# Tin vacancies: calculated outward shift of the neighbours and defect formation energy

Covered here: 18 tin vacancies, each with its outward shift of the neighbours and defect formation energy as calculated by LDA in VASP.

| crystal | crystal structure | defect | mean outward shift of neighbours (Å) | defect formation energy (eV) |
|---|---|---|---|---|
| HfGeSn2O8 | Cmm2 | Sn vacancy (site 2 of 2), cell of 23 atoms | 0.151 | 12.33 |
| SiGeSn2O8 | Cmm2 | Sn vacancy (site 1 of 2), cell of 23 atoms | 0.067 | 11.35 |
| Cd2SnO4 | spinel | Sn vacancy, cell of 27 atoms | 0.258 | 10.27 |
| Mg2SiSnN4 | I-4 | Sn vacancy, cell of 31 atoms | 0.252 | 8.39 |
| SnO2 | P4_2/mnm | Sn vacancy, +3% biaxial strain in the (001) plane, cell of 23 atoms | 0.111 | 6.94 |
| Ta3Sn | Pm-3n | Sn vacancy, cell of 31 atoms | −0.078 | 4.61 |
| HfPdSn | half-Heusler | Sn vacancy, cell of 23 atoms | 0.014 | 4.50 |
| Si2GeSn | Pmm2 | Sn vacancy, +2% biaxial strain in the (001) plane, cell of 31 atoms | −0.419 | 2.86 |
| Si3Ge4Sn | P-43m | Sn vacancy, cell of 31 atoms | −0.335 | 2.58 |
| Ge2Sn | P3m1 | Sn vacancy (site 2 of 2), cell of 23 atoms | −0.428 | 2.55 |
| CuSnO2 | Pm | Sn vacancy (site 2 of 3), cell of 23 atoms | 0.237 | 2.46 |
| CuSn | NiAs type | Sn vacancy, cell of 31 atoms | 0.049 | 1.80 |
| SiGe2Sn | R3m | Sn vacancy (site 1 of 2), cell of 31 atoms | −0.542 | 1.80 |
| Mg2Sn | antifluorite | Sn vacancy, cell of 23 atoms | −0.102 | 1.57 |
| SrAg2Sn2 | I4/mmm | Sn vacancy, cell of 24 atoms | −0.636 | 1.36 |
| Ta3SnS6 | P6_3/mcm | Sn vacancy, cell of 39 atoms | −0.141 | 1.21 |
| ZrSnTe | P4/nmm | Sn vacancy, cell of 23 atoms | −0.074 | 1.20 |
| SiSn | Imm2 | Sn vacancy (site 3 of 3), cell of 29 atoms | −0.780 | 0.95 |

Among all entries, the Sn vacancy in HfGeSn2O8 shows the highest defect formation energy (12.33 eV) and the Sn vacancy in SiSn the lowest (0.95 eV). Outward shift of the neighbours and defect formation energy tend to rise together here: where the outward shift of the neighbours is larger, the defect formation energy is usually higher too. For the Sn vacancy in ZrSnTe (outward shift of the neighbours −0.074 Å, defect formation energy 1.20 eV) and the Sn vacancy in Ge2Sn (outward shift of the neighbours −0.428 Å, defect formation energy 2.55 eV), the tendency fails: the larger outward shift of the neighbours belongs to the Sn vacancy in ZrSnTe, yet its defect formation energy is lower. The 5 crystals that contain oxygen have a mean defect formation energy of 8.67 eV, the others one of 2.72 eV. Defect energies here are for neutral defects, with atoms exchanged with the pure elements.